The table lists mean nearest-neighbour distance, surface energy and work function for 10 films that contain niobium, calculated with PBE in Quantum ESPRESSO 7.5.

```
crystal        crystal structure    film  mean nearest-neighbour distance (Å)  surface energy (J/m²)  work function (eV)
NbSiC2(11-20)                R3m   4.8 Å                               1.8941                  1.741               4.258
LiNbO2(11-20)           P6_3/mmc   4.4 Å                               1.9403                  2.064               2.964
NbMoCN(11-20)             P6_3mc   7.3 Å                               2.1072                  2.893               3.865
NbN(11-20)             NiAs type  10.4 Å                               2.1344                  2.539               3.865
NbC(001)               rock salt   6.7 Å                               2.1690                  1.427               3.563
Ta5NbC6(010)                C2/m   4.8 Å                               2.1818                  3.441               4.188
TiNbGe4(110)                F222   8.7 Å                               2.6086                  1.693               4.071
NbMo(100)                   Cmmm   8.1 Å                               2.6816                  2.972               3.764
NbGe2(0001)               P6_222   6.8 Å                               2.6893                  1.768               4.231
TaNb(010)                   Cmme   4.7 Å                               2.7080                  2.242               4.504
```

The surface energy and the mean nearest-neighbour distance show no clear relation in this table. Similar surface energy, different mean nearest-neighbour distance: NbSiC2(11-20) has 1.741 J/m² and 1.8941 Å, NbGe2(0001) has 1.768 J/m² and 2.6893 Å. Values of surface energy run from 1.427 J/m² (NbC(001)) up to 3.441 J/m² (Ta5NbC6(010)).